**Table of work function, density of states near the Fermi level and surface energy for films with (010) faces that contain germanium**

For 16 films with (010) faces that contain germanium, work function, density of states near the Fermi level and surface energy were computed with PBE, using CP2K, and are collected below.

```
crystal          crystal structure    film  work function (eV)  DOS within 0.2 eV of the Fermi level (states/eV per atom)  surface energy (J/m²)
W3Si4Ge2(010)                 Fmm2  20.8 Å                4.35                                                      0.423                  1.870
NiPdGe(010)                   Amm2   5.5 Å                4.37                                                      0.453                  1.537
PtGe2(010)                    Pnnm  15.5 Å                4.61                                                      0.454                  1.079
NiPdSiGe(010)               Pmc2_1  12.1 Å                4.32                                                      0.460                  1.418
PdPtSiGe(010)               Pmc2_1  12.3 Å                4.77                                                      0.466                  1.696
CoNiGe2(010)                Pmc2_1   5.9 Å                4.39                                                      0.484                  1.834
NiPdGe2(010)                P2_1/m   7.1 Å                4.52                                                      0.495                  1.234
PtIrSiGe(010)               P2_1/m   5.5 Å                4.78                                                      0.503                  1.629
MoSiGe(010)                 P2_1/m   3.4 Å                4.63                                                      0.552                  1.844
WSiGe(010)                    Fmm2  14.0 Å                4.39                                                      0.554                  1.886
W2Si3Ge(010)                  Amm2  11.5 Å                4.43                                                      0.554                  2.104
NiPd2IrGe2(010)             P2_1/m   5.7 Å                4.66                                                      0.605                  1.486
SrZrAl2Ge2(010)               Imm2   4.2 Å                3.56                                                      0.662                  0.810
MoGe2(010)                    Pnma   3.5 Å                4.43                                                      0.672                  1.596
WMoSi3Ge(010)                 Amm2   4.6 Å                4.51                                                      0.675                  2.025
TiNbGe2(010)                  Cmmm   7.2 Å                4.06                                                      0.768                  1.111
```

The highest density of states near the Fermi level in the table belongs to TiNbGe2(010) (0.768 states/eV per atom), the lowest density of states near the Fermi level to W3Si4Ge2(010) (0.423 states/eV per atom). Knowing the density of states near the Fermi level of a crystal here says little about its work function. With almost equal density of states near the Fermi level, 0.662 states/eV per atom for SrZrAl2Ge2(010) and 0.675 states/eV per atom for WMoSi3Ge(010), the two still end up far apart in work function, at 3.56 eV and 4.51 eV. Those that contain molybdenum, 3 in number, average a density of states near the Fermi level of 0.633 states/eV per atom. For the other crystals the mean is 0.529 states/eV per atom.